Calculated Fermi velocities for crystals that contain gold

Using SIESTA and vdW-DF-cx, the Fermi velocities were calculated for 7 crystals that contain gold. The results are tabulated below. Before these calculations, all structures were relaxed with PBEsol. The mean atomic mass requires no calculation beyond the chemical formula of each crystal.

```
crystal,structure,mean Fermi velocity (×10⁵ m/s),mean atomic mass (u)
GaAuRe2,P4/mmm,4.680,160
Cd3Au,Cu3Au type,12.714,134
LaCdCuAu,F-43m,4.562,128
AlAuTe2,R3m,3.678,120
GaAuRu2,P4/mmm,3.263,117
GaAuMo2,P4/mmm,4.072,115
GaFe2Au,P4/mmm,2.835,95
```

Taken as a whole, the entries with a higher Fermi velocity also show a higher mean atomic mass in most cases. Cd3Au and GaAuRe2 run counter to this tendency. Cd3Au has the higher Fermi velocity of the two, 12.714 ×10⁵ m/s against 4.680 ×10⁵ m/s, but a lower mean atomic mass, 134 u against 160 u. A mean Fermi velocity of 3.712 ×10⁵ m/s is found for the 4 crystals that contain gallium, against 6.985 ×10⁵ m/s for all other entries.